## Maximum atomic spin moments of crystals that contain sodium

For 19 crystals that contain sodium, the maximum atomic spin moments were calculated with r2SCAN in VASP, and the results are collected below. All structures had been relaxed with PBE+U before the properties were calculated with a different method. Only the mean atomic mass is not a calculated result. It is obtained from the formula.

```
crystal              mean atomic mass (u)  max. spin moment of an atom (μB)
KNa2VO3 (Pnma)                         26                               1.7
K4Na5Fe3F18 (P-3m1)                    26                               4.3
K2NaFeF6 (Fm-3m)                       27                               4.3
BaNaMnF6 (Cc)                          37                               3.7
Cs2Na2VO4 (C2/m)                       47                               0.9
NaCrSn2O6 (C2/c)                       41                               2.9
Na2Cr9O19 (C2/m)                       27                               2.4
Na3CrF7 (Cm)                           23                               2.0
Na2Ti7Mn2O19 (C2/m)                    26                               2.8
Na3CrP2O8 (C2/c)                       22                               2.9
NaLi3Fe4O8 (P-1)                       25                               4.1
NaHf2MnF11 (C2/m)                      43                               4.7
Na2Mn6AgO12 (P-3)                      32                               3.5
Rb2NaCrF6 (Fm-3m)                      36                               2.9
NaVPtF6 (P4_2nm)                       43                               1.9
NaFeAs3O9 (P-6c2)                      32                               3.7
NaMnAlO4 (P6_222)                      24                               2.8
Na2NiBiF7 (Ima2)                       41                               1.8
Na2La2Cr3O10 (Immm)                    38                               2.2
```

Knowing the mean atomic mass of one of these crystals tells us little about its maximum atomic spin moment.